Computed distance to the site's neighbours and change in volume per atom of selected point defects in crystals that contain selenium

For 12 point defects in crystals that contain selenium, the table lists distance to the site's neighbours and change in volume per atom as calculated at the PET-OMat-S level in UPET.

| crystal | crystal structure | defect | mean distance to neighbours (Å) | change in volume (%) |
|---|---|---|---|---|
| Ag8SnSe6 | Pmn2_1 | Zn-doped, cell of 30 atoms | 2.496 | −1.40 |
| Cu2ZnSnSe4 | I-42m | Ti-doped, cell of 40 atoms | 2.447 | −1.17 |
| La2SeO2 | P-3m1 | Eu-doped, cell of 30 atoms | 2.463 | −0.32 |
| Mg4Te3Se | P-4m2 | P-doped, cell of 32 atoms | 2.491 | −0.31 |
| ZnSe | wurtzite | As-doped, +2% biaxial strain in the (0001) plane, cell of 36 atoms | 2.410 | 0.15 |
| RbCeSeO | Pmm2 | 12.5% As, +1.2% biaxial strain in the (001) plane | 2.860 | 0.23 |
| Mg2Cd3Te3Se2 | Cm | Bi-doped, cell of 30 atoms | 2.842 | 0.79 |
| Nb4VSe8 | P6_3/mmc | I-doped, cell of 26 atoms | 2.773 | 1.25 |
| ZnIn2Se4 | I-4 | 25% Hf, −1% biaxial strain in the (001) plane | 2.553 | 1.59 |
| CdCu2SiSe4 | I-4 | Tl-doped, cell of 32 atoms | 2.856 | 1.66 |
| Cd5Se4S | R3m | Sb-doped, cell of 30 atoms | 2.808 | 1.78 |
| TiWBSe | P-6m2 | I-doped, cell of 32 atoms | 2.881 | 1.91 |

The distance to the site's neighbours is largest for I-doped TiWBSe and smallest for As-doped ZnSe. On the whole, the change in volume per atom rises with the distance to the site's neighbours, though not for every pair. Zn-doped Ag8SnSe6 and As-doped ZnSe go against this: Zn-doped Ag8SnSe6 has the larger distance to the site's neighbours of the two (2.496 Å against 2.410 Å), yet its change in volume per atom is smaller (−1.40 % against 0.15 %). Mean distance to the site's neighbours: 2.470 Å for the 3 crystals that contain zinc, 2.719 Å for the rest. With distance to the site's neighbours values of 2.860 Å and 2.856 Å, RbCeSeO with 12.5% As and Tl-doped CdCu2SiSe4 are almost equal in this respect, yet their change in volume per atom differs clearly: 0.23 % against 1.66 %.